## Crystals of four elements compared by maximum zone-centre phonon frequency without LO shift and elastic constant C11

Calculated values of maximum zone-centre phonon frequency without LO shift and elastic constant C11 for 14 crystals of four elements are collected in the table. The calculations used PET-MAD-S 1.6+D3(BJ) in UPET.

```json
[
  {"crystal": "In8Te2Se3S3 (P3m1)", "max. phonon at Γ, no LO shift (cm⁻¹)": 265.61, "C11 (GPa)": 65.98},
  {"crystal": "GaBAsN (P-6m2)", "max. phonon at Γ, no LO shift (cm⁻¹)": 917.38, "C11 (GPa)": 400.82},
  {"crystal": "Na4SrSe2F2 (P4/mmm)", "max. phonon at Γ, no LO shift (cm⁻¹)": 287.81, "C11 (GPa)": 66.10},
  {"crystal": "AlBPN (P-6m2)", "max. phonon at Γ, no LO shift (cm⁻¹)": 1045.43, "C11 (GPa)": 446.11},
  {"crystal": "K4SrSe2F2 (P4/mmm)", "max. phonon at Γ, no LO shift (cm⁻¹)": 292.47, "C11 (GPa)": 41.11},
  {"crystal": "Ga2In2TeSe3 (P3m1)", "max. phonon at Γ, no LO shift (cm⁻¹)": 263.62, "C11 (GPa)": 74.10},
  {"crystal": "MgBeHgS3 (P3m1)", "max. phonon at Γ, no LO shift (cm⁻¹)": 637.84, "C11 (GPa)": 86.64},
  {"crystal": "Rb4TiPtCl12 (P-3m1)", "max. phonon at Γ, no LO shift (cm⁻¹)": 359.78, "C11 (GPa)": 42.10},
  {"crystal": "Cu2AgPSe4 (I-42m)", "max. phonon at Γ, no LO shift (cm⁻¹)": 364.08, "C11 (GPa)": 87.55},
  {"crystal": "InSbTe2S (R3m)", "max. phonon at Γ, no LO shift (cm⁻¹)": 211.03, "C11 (GPa)": 30.63},
  {"crystal": "Na4SrTe2F2 (P4/mmm)", "max. phonon at Γ, no LO shift (cm⁻¹)": 245.98, "C11 (GPa)": 55.98},
  {"crystal": "ZnGePbSe4 (I-4)", "max. phonon at Γ, no LO shift (cm⁻¹)": 269.97, "C11 (GPa)": 46.08},
  {"crystal": "ZnSnPbSe4 (I-4)", "max. phonon at Γ, no LO shift (cm⁻¹)": 228.47, "C11 (GPa)": 40.37},
  {"crystal": "AlGaSbAs (R3m)", "max. phonon at Γ, no LO shift (cm⁻¹)": 333.81, "C11 (GPa)": 110.88}
]
```

The elastic constant C11 and the maximum zone-centre phonon frequency without LO shift tend to rise together: a crystal whose elastic constant C11 is higher usually has a higher maximum zone-centre phonon frequency without LO shift. Ga2In2TeSe3 runs against this: its elastic constant C11 is higher than that of Rb4TiPtCl12 (74.10 GPa against 42.10 GPa), yet its maximum zone-centre phonon frequency without LO shift, 263.62 cm⁻¹, is lower than the 359.78 cm⁻¹ of Rb4TiPtCl12. AlBPN shows the highest elastic constant C11 here (446.11 GPa), InSbTe2S the lowest (30.63 GPa).

Caution: some of these crystals exist only on paper, and calculations like these cannot tell whether all of them can be made.